Listed below are 10 crystals of space group I-4m2 with their elastic constant C44, elastic constant C11, elastic constant C13 and minimum direct gap, all calculated with r2SCAN using the unnamed plane-wave code.

\begin{tabular}{lrrrr}
\hline
crystal & C44 (GPa) & C11 (GPa) & C13 (GPa) & minimum direct gap (eV) \\
\hline
LaTaSi2O8 & 61.23 & 362 & 131.39 & 3.553 \\
AlGa2N3 & 170.33 & 397 & 156.10 & 2.927 \\
Mg2Cd3S5 & 27.72 & 92 & 53.24 & 2.342 \\
AlGa2P3 & 70.36 & 173 & 62.79 & 2.079 \\
Mg2Cd3Te5 & 19.36 & 62 & 33.41 & 1.812 \\
Mg2Cd3Se5 & 23.56 & 78 & 44.43 & 1.797 \\
AlGa2As3 & 59.25 & 144 & 51.87 & 1.384 \\
AlGa2Sb3 & 42.52 & 105 & 38.16 & 0.782 \\
ZrHfSe4 & 21.77 & 176 & 17.81 & 0.700 \\
In3SbP2 & 36.25 & 105 & 45.46 & 0.317 \\
\hline
\end{tabular}

The highest elastic constant C44 in the table belongs to AlGa2N3, at 170.33 GPa, and the lowest to Mg2Cd3Te5, at 19.36 GPa. A higher elastic constant C13 mostly goes with a higher elastic constant C44 in this table. The tendency does not hold for Mg2Cd3S5 and AlGa2Sb3. Although Mg2Cd3S5 has a higher elastic constant C13, 53.24 GPa against 38.16 GPa, its elastic constant C44 of 27.72 GPa is lower than the 42.52 GPa of AlGa2Sb3.